The entries in the table are the outward shift of the neighbours and defect formation energy of 13 point defects in crystals that contain selenium, computed with PET-MAD-S 1.6 in UPET.

| crystal | crystal structure | defect | mean outward shift of neighbours (Å) | defect formation energy (eV) |
|---|---|---|---|---|
| CdPb3Te2Se2 | R-3m | Pb-on-Cd antisite, cell of 32 atoms | 0.121 | -0.07 |
| TaSe2 | – | Ta vacancy, sheet, cell of 35 atoms | 0.001 | 0.06 |
| Ge2Sb2Se5 | – | Sb-on-Ge antisite, sheet, cell of 36 atoms | 0.080 | 0.13 |
| ZnAlGaSe4 | I-4 | Ga-on-Al antisite, cell of 35 atoms | 0.020 | 0.77 |
| InCuSe2 | I-42d | In-on-Cu antisite, cell of 32 atoms | 0.199 | 0.85 |
| HgCdSe2 | P-4m2 | Hg-on-Cd antisite, cell of 32 atoms | 0.020 | 1.01 |
| CdSe2 | Pa-3 | Se-on-Cd antisite, cell of 24 atoms | -0.047 | 1.83 |
| CdHgSeS | Pmm2 | S-on-Hg antisite, cell of 32 atoms | -0.093 | 1.97 |
| BiSbSe3 | – | Se vacancy (next to 3 Bi and 3 Sb), sheet, cell of 34 atoms | -0.104 | 1.98 |
| SnPbSe2 | R-3m | Se vacancy, cell of 27 atoms | -0.073 | 2.29 |
| Pb3SeS2 | Immm | Pb-on-Se antisite, cell of 30 atoms | 0.003 | 2.99 |
| ZnCd2Se2S | I-4m2 | Se vacancy, cell of 29 atoms | -0.108 | 3.04 |
| Zn2TeSe | P-4m2 | Te vacancy, cell of 31 atoms | -0.164 | 3.25 |

As a rule, though not always, a crystal with a larger outward shift of the neighbours has a lower defect formation energy. The In-on-Cu antisite in InCuSe2 and the Ta vacancy in TaSe2 show that the rule can fail. The outward shift of the neighbours is larger for the In-on-Cu antisite in InCuSe2 (0.199 Å) than for the Ta vacancy in TaSe2 (0.001 Å), whereas the defect formation energy is higher for the In-on-Cu antisite in InCuSe2 (0.85 eV) than for the Ta vacancy in TaSe2 (0.06 eV).

The defects considered here are neutral, and their energies refer to atoms exchanged with the pure elements.